**Minimum optical phonon frequency and density of states near the Fermi level for a set of crystals that contain palladium**

The minimum optical phonon frequency and density of states near the Fermi level in the following table are calculated values. They were obtained with PBEsol in Quantum ESPRESSO for 10 crystals that contain palladium.

```
crystal,structure,min. optical phonon at Γ (cm⁻¹),DOS within 0.2 eV of the Fermi level (states/eV per atom)
InPd3,Cu3Au type,125.6,0.8
Al2CdPd,Heusler,54.1,0.5
YInPd2,Heusler,81.6,0.5
ScInPd2,Heusler,98.7,0.5
ScGaPd2,Heusler,100.1,0.5
ScAlPd2,Heusler,103.0,0.5
LiPd2Si,Heusler,147.6,0.4
Al2Pd,antifluorite,243.8,0.4
PdSi2,fluorite,250.0,0.3
NiPdSi2,P4mm,153.2,0.3
```

Crystals with a higher minimum optical phonon frequency tend to have a lower density of states near the Fermi level. InPd3 and Al2CdPd go against this tendency. The minimum optical phonon frequency is 125.6 cm⁻¹ for InPd3 and 54.1 cm⁻¹ for Al2CdPd, so it is higher for InPd3, but the density of states near the Fermi level of InPd3 is higher: 0.8 states/eV per atom compared with 0.5 states/eV per atom. If you split the table into the 3 crystals that contain silicon and the rest, the mean minimum optical phonon frequency is 183.6 cm⁻¹ for the first group and 115.3 cm⁻¹ for the second. The series ScAlPd2 103.0 cm⁻¹, ScGaPd2 100.1 cm⁻¹, ScInPd2 98.7 cm⁻¹ replaces one element by the next one down its group, and each replacement lowers the minimum optical phonon frequency. The minimum optical phonon frequency ranges from 54.1 cm⁻¹ for Al2CdPd to 250.0 cm⁻¹ for PdSi2.